Calculations with r2SCAN, carried out in VASP, provided the net spin moments per atom of the 10 crystals that contain oxygen given in the table. The geometries were not relaxed in these calculations but had been optimized earlier with PBE+U. Mean atomic masses were obtained from the chemical formulas rather than from the calculations.

```
crystal	structure	mean atomic mass (u)	net moment per atom (μB)
MnNi4GeO8	F-43m	35	0.785
FeRhO3	Pnma	41	0.000
Ba3MgV2O9	P-3m1	45	0.000
Na2Fe2C2O7	P-31c	23	0.615
Sr2Fe3O5	P2/m	42	0.000
Ca2MnB6O12	R-3	19	0.238
BaSr3V4O12	P4/mmm	40	0.000
NaV11O17	Cm	29	0.069
Co6NiO8	Fm-3m	36	0.000
Li4TiVO6	C2/c	19	0.083
```

The net spin moments per atom and mean atomic masses in the table are broadly anticorrelated: crystals with a larger net spin moment per atom mostly show a lower mean atomic mass. Counter to this tendency, the mean atomic mass of MnNi4GeO8 (35 u) is higher than that of Li4TiVO6 (19 u), even though the net spin moment per atom of MnNi4GeO8 is larger (0.785 μB vs 0.083 μB).